Calculated values of surface energy, mean nearest-neighbour distance and work function are given for 9 films that contain tungsten. All calculations were carried out in CP2K 2026.2 at the PBE level.

```
crystal       crystal structure    film  surface energy (J/m²)  mean nearest-neighbour distance (Å)  work function (eV)
TaW(100)                   Cmmm  12.8 Å                   3.50                                 2.72               3.913
WMo2(010)                  Fmmm   9.0 Å                   2.96                                 2.68               4.704
Cs2WCl6(111)              Fm-3m   6.1 Å                   0.07                                 2.67               3.741
NiW2(100)                I4/mmm   8.0 Å                   2.75                                 2.58               4.043
CoWP(010)                  Pnma   3.8 Å                   2.30                                 2.30               4.541
TaWN2(010)               Pmc2_1   5.8 Å                   2.58                                 2.11               4.455
NbWO4(010)                 Cmmm   3.5 Å                   1.15                                 1.96               5.042
WO2(110)               P4_2/mnm   7.0 Å                   1.43                                 1.95               5.503
WMoO4(010)                 Cmmm   7.0 Å                   1.14                                 1.94               5.551
```

Of all entries, TaW(100) has the largest mean nearest-neighbour distance, at 2.72 Å, and WMoO4(010) the smallest, at 1.94 Å. A tendency is seen for the mean nearest-neighbour distance to be smaller where the work function is larger. Against this tendency, the mean nearest-neighbour distance of WMo2(010) (2.68 Å) is larger than that of NiW2(100) (2.58 Å), even though the work function of WMo2(010) (4.704 eV) is larger than that of NiW2(100) (4.043 eV).